## Silicon vacancies: density of states near the Fermi level and defect formation energy

The table lists the density of states near the Fermi level and defect formation energy of 14 silicon vacancies, all calculated with PBE in VASP 6.6.1.

<table>
<tr><th>crystal</th><th>crystal structure</th><th>defect</th><th>DOS within 0.4 eV of the Fermi level (states/eV per atom)</th><th>defect formation energy (eV)</th></tr>
<tr><td>Si3Sn</td><td>P-6m2</td><td>Si vacancy (next to 1 Si and 3 Sn), cell of 31 atoms</td><td>0.205</td><td>1.036</td></tr>
<tr><td>Si3Ge4Sn</td><td>P3m1</td><td>Si vacancy (next to 4 Si), cell of 31 atoms</td><td>0.179</td><td>2.257</td></tr>
<tr><td>BaIn4Si3</td><td>P4/mmm</td><td>Si vacancy (5-fold site), cell of 31 atoms</td><td>0.481</td><td>-0.145</td></tr>
<tr><td>Co4NiSi10</td><td>C2/m</td><td>Si vacancy (site 3 of 5), cell of 44 atoms</td><td>0.329</td><td>2.046</td></tr>
<tr><td>TaNbMoSi6</td><td>P2</td><td>Si vacancy (next to 1 Mo, 1 Nb, 9 Si and 3 Ta), cell of 35 atoms</td><td>0.345</td><td>2.024</td></tr>
<tr><td>Sr5Si3</td><td>I4/mcm</td><td>Si vacancy (8-fold site), cell of 31 atoms</td><td>0.486</td><td>1.494</td></tr>
<tr><td>Si5Ge2C</td><td>Pm</td><td>Si vacancy (site 3 of 5), cell of 31 atoms</td><td>0.236</td><td>1.575</td></tr>
<tr><td>WSiGe</td><td>Pm</td><td>Si vacancy (next to 4 Ge, 1 Si and 5 W), cell of 23 atoms</td><td>0.371</td><td>1.817</td></tr>
<tr><td>SrSi2</td><td>I4_1/amd</td><td>Si vacancy, cell of 29 atoms</td><td>0.343</td><td>0.054</td></tr>
<tr><td>NbSiC2</td><td>R3m</td><td>Si vacancy, cell of 27 atoms</td><td>0.295</td><td>3.260</td></tr>
<tr><td>Pd2Si</td><td>P-62m</td><td>Si vacancy (site 1 of 2), cell of 26 atoms</td><td>0.343</td><td>0.286</td></tr>
<tr><td>HfTiTa2Si8</td><td>Pm</td><td>Si vacancy (site 5 of 8), cell of 23 atoms</td><td>0.312</td><td>-0.264</td></tr>
<tr><td>WMoSi3Ge</td><td>P2_1/m</td><td>Si vacancy (next to 2 Ge, 2 Mo, 3 Si and 3 W), cell of 23 atoms</td><td>0.382</td><td>2.394</td></tr>
<tr><td>Ti2SiGe</td><td>P2/m</td><td>Si vacancy, cell of 23 atoms</td><td>0.758</td><td>2.014</td></tr>
</table>

The highest density of states near the Fermi level belongs to the Si vacancy in Ti2SiGe (0.758 states/eV per atom) and the lowest to the Si vacancy in Si3Ge4Sn (0.179 states/eV per atom). The density of states near the Fermi level does not follow the defect formation energy in any clear way here. The comparison of the Si vacancy in Co4NiSi10 with the Si vacancy in Ti2SiGe shows that a similar defect formation energy (2.046 eV and 2.014 eV) does not imply a similar density of states near the Fermi level (0.329 states/eV per atom and 0.758 states/eV per atom). Each defect is neutral, and its energy assumes that atoms are exchanged with the pure elements.